VASP 6.6.1 calculations with PBEsol gave the bulk modulus, mean nearest-neighbour distance, density of states near the Fermi level and formation energy of the 9 crystals of three elements tabulated below.

```
crystal   structure  bulk modulus (GPa)  mean nearest-neighbour distance (Å)  DOS within 0.2 eV of the Fermi level (states/eV per atom)  formation energy (eV/atom)
LuGa2Ni2     I4/mmm               119.3                                2.472                                                        0.7                     -0.5361
LaPbBi2      P4/mmm                56.2                                3.435                                                        0.6                     -0.5764
YPd2Sn      Heusler               124.9                                2.898                                                        0.5                     -0.8973
TiCrC2         R-3m               309.3                                2.057                                                        0.5                     -0.4371
ZnAg6Sn        Pmm2               107.1                                2.842                                                        0.3                     -0.0287
Zr3VC4        Pm-3m               244.2                                2.279                                                        0.3                     -0.6758
Zn2AlCu5     I4/mmm               142.3                                2.552                                                        0.3                     -0.1454
TaW2Mo3      P4/mmm               285.4                                2.728                                                        0.5                     -0.0985
ScTi2N3        Immm               268.8                                2.119                                                        0.3                     -1.9925
```

As a rule, the mean nearest-neighbour distance is smaller where the bulk modulus is higher. TaW2Mo3 and LuGa2Ni2 run against the tendency. TaW2Mo3 has the higher bulk modulus, 285.4 GPa against 119.3 GPa, yet the larger mean nearest-neighbour distance, 2.728 Å against 2.472 Å. The bulk modulus ranges from 56.2 GPa for LaPbBi2 to 309.3 GPa for TiCrC2.